## Calculated band gap and minimum optical phonon frequency for crystals that contain oxygen

This table covers 6 crystals that contain oxygen. Their band gap and minimum optical phonon frequency come from r2SCAN+D3(BJ)+SOC calculations run in the unnamed code.

```
crystal,band gap (eV),min. optical phonon at Γ (cm⁻¹)
SiO2 (P4_2/mnm),6.637,230
GeO2 (P4_2/mnm),2.606,164
SnO2 (P4_2/mnm),1.852,113
HfO2 (P4_2/mnm),4.544,97
TiO2 (P4_2/mnm),2.228,88
ZrHfO4 (P-4m2),4.853,87
```

At 230 cm⁻¹, the minimum optical phonon frequency of SiO2 is the highest in the set, and at 87 cm⁻¹, that of ZrHfO4 is the lowest. No clear link between the band gap and the minimum optical phonon frequency appears in these data. Down the group, the minimum optical phonon frequency falls without a break: SiO2 230 cm⁻¹, GeO2 164 cm⁻¹, SnO2 113 cm⁻¹.